The values in the table are computed ones: the formation energy and minimum direct gap of 13 crystals that contain tantalum, from HSE06 runs in VASP 6.6.1. The mean atomic mass in the table is not a result of the calculations but follows directly from the formula.

| crystal | mean atomic mass (u) | formation energy (eV/atom) | minimum direct gap (eV) |
|---|---|---|---|
| ScZrTaO6 (P4_2nm) | 45.9 | -3.44 | 5.1 |
| Ba2ScTaO6 (Fm-3m) | 59.7 | -3.36 | 4.7 |
| Ba2YTaO6 (C2/m) | 64.1 | -3.34 | 5.1 |
| Ba2LaTaO6 (R-3) | 69.1 | -3.24 | 5.3 |
| SrTa2O6 (P-31m) | 60.6 | -3.14 | 6.1 |
| Ta2O5 (Cmmm) | 63.1 | -2.96 | 4.2 |
| MgTaVO6 (Cm) | 39.1 | -2.72 | 4.0 |
| Ta2ZnO6 (P4_2/mnm) | 58.1 | -2.67 | 4.4 |
| Ba2TaBiO6 (C2/m) | 76.1 | -2.62 | 3.6 |
| TaGaO4 (P2/c) | 52.4 | -2.56 | 5.4 |
| Ba2TaAsO6 (Fm-3m) | 62.7 | -2.54 | 3.3 |
| ScTaSn2O6 (Fm-3m) | 55.9 | -2.29 | 2.8 |
| TaIrSi (half-Heusler) | 133.8 | -0.93 | 2.3 |

Among these crystals, ScZrTaO6 has the lowest formation energy, -3.44 eV/atom, while TaIrSi has the highest formation energy, -0.93 eV/atom. If you compare two crystals from the table, the one with the higher formation energy usually has the smaller minimum direct gap. Compare TaGaO4 with Ba2ScTaO6. Although TaGaO4 has a higher formation energy (-2.56 eV/atom versus -3.36 eV/atom), its minimum direct gap is larger (5.4 eV versus 4.7 eV).

Not all of these crystals need be possible to make. Calculations like these cannot settle that, and some of the structures exist only on paper.